Calculated density, lattice parameter a and minimum direct gap in crystals of space group P3m1

The table lists density, lattice parameter a and minimum direct gap for 8 crystals of space group P3m1. All values were calculated with revPBE+D3(BJ) in CP2K.

```
crystal	density (g/cm³)	a (Å)	minimum direct gap (eV)
AlIn2Sb3	5.304	4.511	0.3
AlIn2As3	5.111	4.191	0.3
Al2InSb2As	4.769	4.313	0.5
ZnSiN2	4.871	3.025	0.9
CaAlSiH	2.461	4.083	1.2
Zn2SeS	4.833	3.875	1.7
Al2AsP	3.165	3.888	2.1
Al3AsP2	2.939	3.871	2.6
```

The density is highest for AlIn2Sb3 (5.304 g/cm³). It is lowest for CaAlSiH (2.461 g/cm³). The table shows a tendency. As the minimum direct gap grows, the density mostly falls. One exception is Al2AsP. Its minimum direct gap of 2.1 eV exceeds the 1.2 eV of CaAlSiH. Its density, 3.165 g/cm³, is nevertheless higher than the 2.461 g/cm³ of CaAlSiH. The mean density is 5.061 g/cm³ for crystals that contain indium. There are 3 of them. The remaining crystals average 3.654 g/cm³.